## Results for films with (110) faces: net spin moment per atom and density of states near the Fermi level

The table lists the net spin moment per atom and density of states near the Fermi level of 18 films with (110) faces, calculated with r2SCAN in VASP. Structural relaxation had been done earlier with PBEsol, and those structures were used as input.

```
crystal        crystal structure                     film  net moment per atom (μB)  DOS within 0.2 eV of the Fermi level (states/eV per atom)
Co2NiPd(110)                Pmmm                    6.2 Å                     1.270                                                      0.821
MnFeCo2(110)                P4mm                    6.9 Å                     2.523                                                      0.662
MnGaCo2(110)             Heusler                    6.0 Å                     1.405                                                      0.889
Fe2Ni(110)                  Cmme                    5.8 Å                     2.156                                                      0.771
Co3Ni2Ru(110)               Pmmm                    4.1 Å                     1.404                                                      0.931
AlCoNiRu(110)              F-43m                    6.1 Å                     0.823                                                      0.752
TiFeRh2(110)                   –   8 Å, Ti at the surface                     0.976                                                      0.818
MnFe(110)              CsCl type                    3.9 Å                     3.324                                                      0.878
MnRh2Ge(110)             Heusler                    6.4 Å                     1.187                                                      0.565
Mn2AlW(110)              Heusler                    8.3 Å                     0.747                                                      0.462
MnNi2Sn(110)             Heusler                    4.2 Å                     1.299                                                      0.608
MnFe2Ni3(110)               Pmmm                    6.1 Å                     1.901                                                      0.782
Fe4Ni(110)                  I4/m                    8.9 Å                     2.466                                                      0.838
RaMo2(110)                     –  11 Å, Mo at the surface                     3.348                                                      0.687
CoNi(110)                 P4/mmm                   10.3 Å                     1.289                                                      0.844
Co2Ni(110)                I4/mmm                    5.2 Å                     1.523                                                      0.783
CoNiPd2(110)                Pmmm                    8.5 Å                     0.900                                                      0.944
EuS(110)               rock salt                    6.1 Å                     3.500                                                      1.624
```

Comparing net spin moment per atom with density of states near the Fermi level for these crystals gave no clear tendency in either direction.